# Computed lattice parameter a and formation energy for a set of crystals of space group Fmmm that contain molybdenum

Each row gives the lattice parameter a and formation energy of one of 8 crystals of space group Fmmm that contain molybdenum, as calculated with SevenNet-l3i5 in SevenNet.

```
crystal   a (Å)  formation energy (eV/atom)
VMo2Si6  4.5159                       −0.48
Ta3Mo2   3.2486                       −0.06
Al3Mo2   3.2021                       −0.04
TaMo4    3.2014                       −0.08
W4Mo     3.1843                       −0.02
TiMo6    3.1808                       −0.04
W3Mo2    3.1795                       −0.02
WMo2     3.1782                       −0.02
```

The tendency is clear but not strict: a higher formation energy usually means a smaller lattice parameter a. Compare Ta3Mo2 with TaMo4: formation energy −0.06 eV/atom against −0.08 eV/atom, lattice parameter a 3.2486 Å against 3.2014 Å. The formation energy of Ta3Mo2 is higher, yet its lattice parameter a is larger. The largest lattice parameter a in the table belongs to VMo2Si6 (4.5159 Å), the smallest to WMo2 (3.1782 Å).